Listed below are 11 point defects in crystals that contain oxygen together with their gap between filled and empty levels and outward shift of the neighbours, as obtained from calculations with LDA in VASP.

```
crystal    crystal structure                                              defect  gap between filled and empty levels (eV)  mean outward shift of neighbours (Å)
Hf3SnO8                 P3m1           O vacancy (site 4 of 4), cell of 35 atoms                                      3.26                                -0.340
MgSiO3                  Pnma          O vacancy (next to 2 Si), cell of 39 atoms                                      2.97                                -0.033
Ga2O3                   R-3c                         O vacancy, cell of 39 atoms                                      2.30                                -0.088
Zn3CdO4                 P3m1           O vacancy (site 3 of 4), cell of 31 atoms                                      0.94                                -0.167
PbTiO3                  P4mm                        Ti vacancy, cell of 29 atoms                                      0.70                                 0.250
LaYO3                 P2_1/m  O vacancy (next to 3 La and 1 Y), cell of 29 atoms                                      0.53                                 0.047
Mg2ZnO3                P-3m1           O vacancy (site 3 of 4), cell of 47 atoms                                      0.43                                 0.012
CuBiSeO               P4/nmm                         O vacancy, cell of 31 atoms                                      0.23                                -0.040
Ru2Bi2O7               Fd-3m                 Bi-on-Ru antisite, cell of 44 atoms                                      0.00                                 0.246
Li2TaNbO6                 R3                 Li-on-Nb antisite, cell of 40 atoms                                      0.00                                 0.088
MgZnSn2O6                 R3                        Zn vacancy, cell of 39 atoms                                      0.00                                 0.117
```

Ordering the crystals by outward shift of the neighbours shows that the gap between filled and empty levels mostly runs the other way. Those with a larger outward shift of the neighbours usually have a smaller gap between filled and empty levels. The trend does not hold for all pairs. The outward shift of the neighbours of the Ti vacancy in PbTiO3 is larger than that of the O vacancy in CuBiSeO (0.250 Å against -0.040 Å), but its gap between filled and empty levels is larger (0.70 eV against 0.23 eV).